Calculated electronic permittivity, effective electron mass and band gap for crystals of three elements

The table below lists the electronic permittivity, effective electron mass and band gap of 6 crystals of three elements, all calculated with PBE in the unnamed plane-wave code. All structures used here had first been relaxed with PBEsol.

| crystal | structure | electronic relative permittivity | electron mass (mₑ) | band gap (eV) |
|---|---|---|---|---|
| Na2SO4 | Fddd | 2.258 | 0.53 | 5.2 |
| Ag2SO4 | Fddd | 3.728 | 0.48 | 1.2 |
| Li2SO4 | Fddd | 2.532 | 0.63 | 6.3 |
| MgGeO3 | R-3 | 3.628 | 0.34 | 4.0 |
| Si3GeO8 | C2/m | 3.663 | 0.44 | 3.9 |
| MgSnO3 | R-3 | 3.884 | 0.30 | 2.8 |

Across the table, the effective electron mass was generally smaller for crystals whose electronic permittivity was higher. Against this tendency, Ag2SO4 had a higher electronic permittivity than MgGeO3 (3.728 against 3.628) but an effective electron mass that was larger (0.48 mₑ against 0.34 mₑ). Of the crystals in the table, Li2SO4 had the largest effective electron mass, at 0.63 mₑ, and MgSnO3 the smallest effective electron mass, at 0.30 mₑ.